**Calculated lattice parameter a and density of crystals with the bcc structure**

Here is what I got for 9 crystals with the bcc structure. The table lists their lattice parameter a and density, all calculated with r2SCAN in the unnamed plane-wave code.

| crystal | a (Å) | density (g/cm³) |
|---|---|---|
| Ta | 3.31 | 16.6 |
| Fe | 2.87 | 7.9 |
| Cr | 2.83 | 7.6 |
| V | 2.98 | 6.4 |
| Eu | 4.45 | 5.7 |
| Mg | 3.56 | 1.8 |
| Rb | 5.75 | 1.5 |
| Na | 4.22 | 1.0 |
| K | 5.34 | 0.8 |

Crystals with a higher density mostly have a smaller lattice parameter a, though not in every case. It doesn't hold for every pair. For Ta I get a density of 16.6 g/cm³ and a lattice parameter a of 3.31 Å, for Cr a density of 7.6 g/cm³ and a lattice parameter a of 2.83 Å, so Ta has the higher density but its lattice parameter a is larger. Rb has the largest lattice parameter a in the table at 5.75 Å, and Cr has the smallest lattice parameter a at 2.83 Å.